Maximum shift of a host atom and defect formation energy of oxygen interstitials

The table lists the maximum shift of a host atom and defect formation energy of 12 oxygen interstitials, calculated with PBE in Quantum ESPRESSO 7.5.

| crystal | crystal structure | defect | max. shift of a host atom (Å) | defect formation energy (eV) |
|---|---|---|---|---|
| Si2Ge3C3 | P3m1 | O interstitial, cell of 33 atoms | 1.062 | -1.461 |
| TiWSi2 | Imm2 | O interstitial, cell of 33 atoms | 1.055 | -0.573 |
| CuO | P4_2/mmc | O interstitial, cell of 33 atoms | 0.695 | 2.954 |
| RuO2 | P4_2/mnm | O interstitial, cell of 25 atoms | 0.685 | 4.593 |
| Al5GaN6 | Cm | O interstitial, cell of 37 atoms | 0.635 | 1.549 |
| YB2 | P6/mmm | O interstitial, cell of 25 atoms | 0.435 | -2.003 |
| Cu2O | Pn-3m | O interstitial, cell of 25 atoms | 0.393 | 0.231 |
| ZrTiN2 | R-3m | O interstitial, cell of 29 atoms | 0.299 | 0.641 |
| ZrN | rock salt | O interstitial, cell of 33 atoms | 0.292 | -0.129 |
| Pd | fcc | O interstitial, cell of 28 atoms | 0.223 | 1.233 |
| HfC | I4/mmm | O interstitial, −0.8% biaxial strain in the (001) plane, cell of 33 atoms | 0.199 | 1.337 |
| RhRu | R-3m | O interstitial, cell of 33 atoms | 0.189 | 1.563 |

In this set the defect formation energy does not follow the maximum shift of a host atom in any clear way. The O interstitial in Si2Ge3C3 has the largest maximum shift of a host atom in the table, at 1.062 Å, and the O interstitial in RhRu the smallest, at 0.189 Å. We treat the defects as neutral and take their energies for atoms exchanged with the pure elements.